For 10 crystals that contain calcium, the density of states near the Fermi level and degree of spin polarisation near the Fermi level were calculated with BLYP, using SIESTA 5.4.2, and the results are collected in the following table. The crystal structures had been relaxed beforehand with PBEsol.

```
crystal    structure  DOS within 0.2 eV of the Fermi level (states/eV per atom)  degree of spin polarisation (%)
Ca2FeNiO6     P4/mmm                                                       0.45                            36.01
Ca2CrNiO6     P4/mmm                                                       0.45                            64.75
SrCaRu2O6      Fm-3m                                                       0.46                             4.42
CaZrFe2O6        R32                                                       0.49                            70.73
CaZrRu2O6        R32                                                       0.53                            53.75
CaY2CrO6         R-3                                                       0.56                           100.00
Ca3VAs2C       P-6m2                                                       0.57                            17.37
Ca2CdNiO6     P4/mmm                                                       0.65                            63.10
Ca2MgNiO6     P4/mmm                                                       0.79                            32.53
Ca2NiCuO6     P4/mmm                                                       0.87                            54.52
```

A similar degree of spin polarisation near the Fermi level does not guarantee a similar density of states near the Fermi level: CaZrRu2O6 and Ca2NiCuO6, at 53.75 % and 54.52 %, have a density of states near the Fermi level of 0.53 states/eV per atom and 0.87 states/eV per atom respectively. The table offers no clear connection between the degree of spin polarisation near the Fermi level of a crystal and its density of states near the Fermi level.